### Crystals that contain tungsten: density and effective electron mass

Values for density and effective electron mass of 6 crystals that contain tungsten come from PBEsol calculations run in SIESTA 5.4.2.

| crystal | density (g/cm³) | electron mass (mₑ) |
|---|---|---|
| CaWS4 (I4_1/a) | 4.2 | 0.9 |
| Ag2WO4 (spinel) | 7.8 | 0.6 |
| WO3 (P4/ncc) | 7.2 | 0.3 |
| WPb2O5 (Pnma) | 9.9 | 0.8 |
| HfWO5 (I4mm) | 5.5 | 0.4 |
| Zn2CdWO6 (Imm2) | 5.8 | 0.4 |

At 0.9 mₑ, the effective electron mass of CaWS4 is the largest here. The effective electron mass of WO3, 0.3 mₑ, is the smallest. There is no clear relation between the effective electron mass and the density in this table.